Results for crystals that contain boron (minimum direct gap and volume per atom)

Here are 18 crystals that contain boron. For each I give the minimum direct gap and volume per atom as I calculated them at the PBEsol level with VASP.

```
crystal	minimum direct gap (eV)	volume per atom (Å³)
Al3Ga2BN6 (Cm)	3.063	9.939
KBS2 (R3m)	0.349	19.448
Al5B3N8 (Cm)	4.173	8.665
InBN2 (R3m)	0.824	10.414
KNa2BN2 (I4/mmm)	2.279	15.141
Sc2In3B3N8 (Pm)	0.913	11.195
GaPbBO4 (Pnma)	3.234	12.216
GaBP2 (Ima2)	0.513	15.597
ScGaBN3 (P-3m1)	0.733	10.621
Sc2InB2N5 (R-3m)	1.121	9.193
B4P3N (Pmm2)	0.502	10.051
Al4B2As5P (Cm)	0.213	19.102
GaB5As6 (Pmm2)	0.294	14.920
Sc3BN4 (P3m1)	2.397	12.335
AlB3As4 (P-43m)	0.778	15.893
MgB2C2 (P-3m1)	2.944	7.347
VBe2BO6 (R3)	3.028	8.713
NaBS2 (R3m)	0.604	17.377
```

KBS2 comes out on top in volume per atom at 19.448 Å³, while MgB2C2 sits at the bottom with 7.347 Å³. Where the volume per atom is larger, the minimum direct gap is mostly smaller.

Compare KNa2BN2 with B4P3N. The volume per atom of KNa2BN2 is 15.141 Å³, that of B4P3N 10.051 Å³, but the minimum direct gap of KNa2BN2, 2.279 eV, is larger than that of B4P3N, 0.502 eV. If I take only the 3 crystals that contain arsenic, the volume per atom averages 16.638 Å³. The others average 11.883 Å³.